Table: band gap and density of crystals of space group C2 that contain phosphorus

Here we look at 11 crystals of space group C2 that contain phosphorus. For each one the table gives band gap and density, calculated with PBE using Quantum ESPRESSO. Band gaps calculated with PBE are usually smaller than measured ones.

```
crystal       band gap (eV)  density (g/cm³)
TaNbP2                  0.0            8.741
In6SbAsP4               0.0            4.894
Ga2In2SbAs2P            0.0            5.115
CsCrP2Te7               0.2            4.285
Zn2Ge2AsP3              0.9            4.354
Al7Sb4P3                1.2            3.553
Al7As4P3                1.5            3.087
Au2AsPO8                1.7            5.432
Cs2BiPO4                1.9            4.947
Bi2AsPO8                3.4            6.032
AlGa2P3O12              4.7            3.069
```

Of all the crystals here, TaNbP2 has the highest density, with 8.741 g/cm³. The lowest density is found for AlGa2P3O12, with 3.069 g/cm³. The density does not follow the band gap in any obvious way. Neither one rises or falls with the other across the table.